# Table of work function, mean nearest-neighbour distance and surface energy for films that contain copper

This table lists work function, mean nearest-neighbour distance and surface energy for 12 films that contain copper. All values were calculated with PBE in Quantum ESPRESSO.

| crystal | crystal structure | film | work function (eV) | mean nearest-neighbour distance (Å) | surface energy (J/m²) |
|---|---|---|---|---|---|
| CuF2(001) | P2_1/c | 9.4 Å | 7.24 | 1.90 | 0.5 |
| InCuO2(10-10) | R-3m | 5.8 Å | 5.50 | 1.88 | 1.2 |
| AlCu2IN2(100) | I-4m2 | 3.8 Å | 5.18 | 2.04 | 0.3 |
| ZnCu(110) | CsCl type | 18.8 Å | 4.61 | 2.56 | 1.1 |
| Ni2Cu3(001) | C2/m | 4.0 Å | 4.60 | 2.44 | 2.3 |
| Al5Ni2Cu3(110) | P4/mmm | 6.2 Å | 4.59 | 2.51 | 1.2 |
| Cu3Sn(0001) | P6_3/mmc | 6.5 Å | 4.51 | 2.66 | 0.9 |
| Cu2Sb(001) | P4/nmm | 18.5 Å | 4.46 | 2.61 | 0.4 |
| BaNiCuAs2(100) | I-4m2 | 4.2 Å | 4.41 | 2.49 | 0.6 |
| AlCu(11-20) | WC type | 7.0 Å | 4.15 | 2.50 | 1.1 |
| ZrTiCu2(110) | P4/mmm | 8.9 Å | 3.81 | 2.58 | 1.6 |
| YCu(110) | CsCl type | 7.4 Å | 3.22 | 2.93 | 1.1 |

The mean nearest-neighbour distances mostly run against the work functions. A crystal with a larger work function usually has a smaller mean nearest-neighbour distance. ZnCu(110) and BaNiCuAs2(100) are one exception to this. The work function of ZnCu(110) is larger (4.61 eV against 4.41 eV). Its mean nearest-neighbour distance is larger (2.56 Å against 2.49 Å). The mean nearest-neighbour distance ranges from 1.88 Å for InCuO2(10-10) to 2.93 Å for YCu(110).